For 10 single layers we calculated the electron affinity, ionisation energy and band gap with TPSS, running VASP, and the results are summarised below. The crystal structures had been relaxed beforehand with PBE.

```
crystal      electron affinity (eV)  ionisation energy (eV)  band gap (eV)
Bi4Se3S3                        4.5                    5.84          1.351
Hf2SeS3                         5.1                    6.13          0.999
MgCdCl4                         3.6                    8.05          4.454
Zr2Hf2Se3S5                     5.2                    6.08          0.854
AlInCdTe4                       4.2                    4.56          0.403
AlInCdSe4                       4.4                    5.04          0.628
SnO                             2.7                    5.15          2.464
HfS2                            5.1                    6.49          1.373
HfSeS                           5.2                    5.89          0.742
HfSe2                           5.0                    5.66          0.693
```

In most cases a crystal with a higher ionisation energy also has a larger band gap. The tendency does not hold for Zr2Hf2Se3S5 against SnO: the ionisation energy is higher for Zr2Hf2Se3S5 (6.08 eV against 5.15 eV), whereas its band gap is smaller (0.854 eV against 2.464 eV).